## Table of surface energy, band gap, electron affinity and ionisation energy for films that contain lithium

Listed are 7 films that contain lithium with their surface energy, band gap, electron affinity and ionisation energy, as calculated in VASP with PBE.

\begin{tabular}{lrrrrrr}
\hline
crystal & crystal structure & film & surface energy (J/m²) & band gap (eV) & electron affinity (eV) & ionisation energy (eV) \\
\hline
LiPS3(110) & C2/m & 22.5 Å & 0.0 & 1.93 & 4.495 & 6.4 \\
LiCuCl2(11-20) & P3m1 & 3.9 Å & 0.1 & 2.50 & 2.624 & 5.1 \\
LiGaO2(110) & P4/mmm & 4.2 Å & 0.2 & 1.20 & 4.626 & 5.8 \\
Li6TeO6(10-11) & R-3 & 15.0 Å & 0.5 & 2.71 & 2.208 & 4.9 \\
Li2O(111) & antifluorite & 5.3 Å & 0.5 & 2.85 & 1.088 & 3.9 \\
LiP5(100) & Pna2\_1 & 5.3 Å & 0.6 & 0.67 & 3.891 & 4.6 \\
LiZnSb(10-10) & P6\_3mc & 7.7 Å & 0.7 & 0.25 & 3.773 & 4.0 \\
\hline
\end{tabular}

The band gap ranged from 0.25 eV for LiZnSb(10-10) to 2.85 eV for Li2O(111). A tendency showed between band gap and electron affinity: as one rose, the other mostly fell. The comparison of LiPS3(110) with LiZnSb(10-10) ran the other way. With 1.93 eV against 0.25 eV, LiPS3(110) had the larger band gap, yet its electron affinity of 4.495 eV was larger than the 3.773 eV of LiZnSb(10-10).